We calculated the electron affinity, ionisation energy and minimum direct gap of 6 films with (001) faces. The method was PBE+D3, and the program was CP2K. The results are in the table. Before these calculations, the structures were relaxed with r2SCAN.

| crystal | crystal structure | film | electron affinity (eV) | ionisation energy (eV) | minimum direct gap (eV) |
|---|---|---|---|---|---|
| SiGeO4(001) | P2_1 | 14.1 Å | 5.10 | 8.023 | 2.94 |
| CuAgCl2(001) | – | 11 Å, Cu at the surface | 4.89 | 5.106 | 0.74 |
| AgCl(001) | – | 11 Å, Ag at the surface | 4.48 | 5.596 | 2.22 |
| LiAgCl2(001) | – | 11 Å, Li at the surface | 3.40 | 5.451 | 3.29 |
| NaAgCl2(001) | – | 11 Å, Na at the surface | 3.02 | 4.816 | 3.16 |
| CsGaS2(001) | C2/c | 5.5 Å | 1.89 | 4.770 | 2.89 |

We saw a tendency in the table. Where the ionisation energy was higher, the electron affinity was mostly larger too. The tendency failed for AgCl(001) and CuAgCl2(001). AgCl(001) had a higher ionisation energy (5.596 eV against 5.106 eV). But its electron affinity of 4.48 eV was smaller than the 4.89 eV of CuAgCl2(001). Of all the crystals, SiGeO4(001) reached the largest electron affinity: 5.10 eV. CsGaS2(001) had the smallest electron affinity: 1.89 eV.